This table contains 8 crystals that contain sulfur. Their shear modulus, volume per atom, longitudinal speed of sound and Poisson's ratio were not taken from experiment but calculated with LDA in VASP.

| crystal | structure | shear modulus (GPa) | volume per atom (Å³) | longitudinal speed of sound (km/s) | Poisson's ratio |
|---|---|---|---|---|---|
| FeNiS4 | P2/m | 85.2 | 13.453 | 7.39 | 0.2728 |
| Li2SO3 | Cc | 32.9 | 10.002 | 6.42 | 0.2779 |
| Zn4SO7 | F-43m | 35.0 | 11.199 | 6.32 | 0.3938 |
| NaMoS3 | cubic perovskite | 31.9 | 20.227 | 6.29 | 0.3522 |
| Y4SeS3 | Pm-3m | 45.7 | 20.587 | 5.58 | 0.3115 |
| Ge2SeS | P4/mmm | 53.1 | 19.897 | 5.19 | 0.2081 |
| Zn3Cd2Se2S3 | R3m | 24.9 | 21.989 | 4.54 | 0.3443 |
| PbSnS2 | P4/mmm | 33.9 | 24.088 | 4.08 | 0.2817 |

Among the listed crystals, the volume per atom of PbSnS2 is largest and that of Li2SO3 is smallest, with 24.088 Å³ and 10.002 Å³ respectively. The volume per atom and the longitudinal speed of sound largely run in opposite directions: the higher the longitudinal speed of sound, the smaller the volume per atom in most cases. One deviation is found for FeNiS4 and Li2SO3. The longitudinal speed of sound is 7.39 km/s for FeNiS4 and 6.42 km/s for Li2SO3, while the volume per atom is 13.453 Å³ and 10.002 Å³, so the volume per atom of FeNiS4 is larger despite its higher longitudinal speed of sound.